## Computed densities of states near the Fermi level for a set of crystals that contain silicon

We start with 18 crystals that contain silicon. Their densities of states near the Fermi level were calculated with WC in SIESTA, and the table shows the results. The structures themselves come from an earlier relaxation with PBEsol, not from the method used for the properties. Unlike the other columns, the mean atomic mass needs no calculation of this kind, since it is fixed by the formula.

```
crystal,DOS within 0.2 eV of the Fermi level (states/eV per atom),mean atomic mass (u)
ZrTi3Si4 (Pmm2),0.49,43.4
LaSi2Ge2 (P-3m1),0.53,68.1
HfTi2TaSi4 (Pmmm),0.57,70.9
MnCo2Si (Heusler),0.30,50.2
YAlSi (Cmcm),0.28,48.0
ZrPtSi2 (Pmn2_1),0.28,85.6
Co3Pd2PtSi3 (Amm2),0.88,74.3
Co2ReSi (Heusler),1.71,83.0
Ru6SiGe (R-3m),1.19,88.4
Ni2SiGe (Pmc2_1),0.28,54.5
ZrTiSi4 (F222),0.35,41.9
PdPt3Si4 (Pm),0.23,100.5
TaSi4C5 (R3m),0.27,35.3
Ni2Pd3PtSi3 (Amm2),0.22,79.6
Pt4Si3Ge (Pm),0.23,117.2
MoSi4C5 (P3m1),0.15,26.8
HfPtSi2 (Pmn2_1),0.29,107.4
NiSi (P2_13),0.33,43.4
```

The density of states near the Fermi level and the mean atomic mass seem to vary independently in this set of crystals, with no clear pattern linking them. Taking the mean density of states near the Fermi level of the 3 crystals that contain cobalt gives 0.96 states/eV per atom, and the same mean for all the others gives 0.38 states/eV per atom. The density of states near the Fermi level ranges from 0.15 states/eV per atom for MoSi4C5 up to 1.71 states/eV per atom for Co2ReSi.